### Crystals of space group Cm: band gaps

This page collects the calculated band gaps of 10 crystals of space group Cm, obtained with HSE06 in VASP. The structures were relaxed beforehand with PBEsol, a different method. Mean atomic masses come from the formulas, not from the calculations.

```
crystal         band gap (eV)  mean atomic mass (u)
Al3In3Sb2As2P2          1.338                 73.39
YAlGaN3                 3.595                 37.94
AlGaInAs3               1.425                 72.72
NaLiAs2Se4              0.908                 61.96
AlIn2AsP2               1.905                 65.58
Li4La4SiGe5             0.000                 69.62
Al3InAs4                2.002                 61.93
WMo2TeO12               2.055                 43.46
Ti2SnPb3O9              3.552                 65.34
YAl2Ga4InN8             2.940                 40.54
```

Crystals with a larger band gap mostly have a lower mean atomic mass. Not all crystals follow this. Al3In3Sb2As2P2 has a larger band gap than Li4La4SiGe5 (1.338 eV against 0.000 eV) but a higher mean atomic mass (73.39 u against 69.62 u). Compare YAlGaN3 and Ti2SnPb3O9: nearly equal band gap (3.595 eV, 3.552 eV), clearly different mean atomic mass (37.94 u, 65.34 u).